### Density, lattice parameter a and band gap of crystals with the rutile structure

Listed here are 6 crystals with the rutile structure together with their density, lattice parameter a and band gap, each value having been calculated at the rev-vdW-DF2 level in VASP 6.6.1.

```
crystal,density (g/cm³),a (Å),band gap (eV)
SeI2,4.525,7.9180,0.710
MnBr2,4.464,6.3802,0.934
SI2,4.282,7.6706,0.813
MgGe2,3.717,5.3708,0.000
MgC2,2.107,3.9305,2.524
MgSi2,1.849,5.1871,0.000
```

As a rule, those crystals whose lattice parameter a is larger also have a density that is higher. Not every crystal fits. SI2 has a larger lattice parameter a than MnBr2 (7.6706 Å against 6.3802 Å), but a lower density (4.282 g/cm³ against 4.464 g/cm³).

For the 3 crystals that contain magnesium, the lattice parameter a averages 4.8295 Å. The other crystals have a mean value of 7.3229 Å. Descending one group of the periodic table, as in MgC2 3.9305 Å, MgSi2 5.1871 Å, MgGe2 5.3708 Å, the lattice parameter a rises steadily. The extremes of the lattice parameter a in this set are SeI2, at 7.9180 Å, and MgC2, at 3.9305 Å, the former being the largest and the latter the smallest.